## Values of maximum gap near the Fermi level and maximum atomic spin moment for point defects in crystals that contain oxygen

We calculated the maximum gap near the Fermi level and maximum atomic spin moment of 7 point defects in crystals that contain oxygen with PBEsol, using VASP, and collected the results in this table.

| crystal | crystal structure | defect | max. gap near the Fermi level (eV) | max. spin moment of an atom (μB) |
|---|---|---|---|---|
| WMoO6 | P4/nmm | O vacancy (next to 1 W), cell of 31 atoms | 0.30 | 0.034 |
| ZrHfTi2O8 | Cmm2 | 6.25% P | 0.79 | 0.299 |
| ZrSO | P2_13 | 12.5% N | 2.25 | 0.253 |
| ScBO3 | R-3c | 12.5% Sn | 2.64 | 0.353 |
| NaLiGeTeO6 | R3 | In-doped, cell of 40 atoms | 2.70 | 0.102 |
| La2YScO6 | Amm2 | Sc interstitial, cell of 31 atoms | 2.83 | 0.383 |
| TiSiO4 | F-43m | Nb-doped, cell of 24 atoms | 3.97 | 0.441 |

On the whole, a larger maximum atomic spin moment goes along with a larger maximum gap near the Fermi level in this table. ZrHfTi2O8 with 6.25% P and In-doped NaLiGeTeO6 go against the trend. With 0.299 μB against 0.102 μB, ZrHfTi2O8 with 6.25% P has the larger maximum atomic spin moment, yet its maximum gap near the Fermi level of 0.79 eV is smaller than the 2.70 eV of In-doped NaLiGeTeO6. The maximum gap near the Fermi level ranges from 0.30 eV for the O vacancy in WMoO6 up to 3.97 eV for Nb-doped TiSiO4.